Table of point defects in crystals that contain bismuth with their computed maximum gap near the Fermi level and maximum atomic spin moment

What you see in the table are the maximum gap near the Fermi level and maximum atomic spin moment of 6 point defects in crystals that contain bismuth, calculated with LDA using CP2K 2026.2. The crystal structures were relaxed beforehand with PBE+D3(BJ), and these calculations start from those structures.

```
crystal      crystal structure                                             defect  max. gap near the Fermi level (eV)  max. spin moment of an atom (μB)
BiF5                      I4/m          F vacancy (1-fold site), cell of 23 atoms                                3.09                             0.266
BiSbBr6                     R3                         Si-doped, cell of 32 atoms                                1.09                             0.397
BiSI                      Pnma                          P-doped, cell of 24 atoms                                1.05                             0.540
MnBi2Te2Se2                 Cm                          S-doped, cell of 28 atoms                                0.57                             4.521
Bi3SbTe4Se2                R3m                         Mn-doped, cell of 30 atoms                                0.36                             4.185
PbBi4Te7                 P-3m1  Pb-on-Te antisite (site 4 of 4), cell of 36 atoms                                0.23                             0.635
```

As a rough pattern, crystals with a larger maximum gap near the Fermi level tend to have a smaller maximum atomic spin moment, though not every pair follows it. One pair that breaks the pattern is S-doped MnBi2Te2Se2 and the Pb-on-Te antisite in PbBi4Te7. The maximum gap near the Fermi level of S-doped MnBi2Te2Se2 is 0.57 eV and that of the Pb-on-Te antisite in PbBi4Te7 is 0.23 eV, yet the maximum atomic spin moment of S-doped MnBi2Te2Se2, 4.521 μB, is larger than the 0.635 μB of the Pb-on-Te antisite in PbBi4Te7.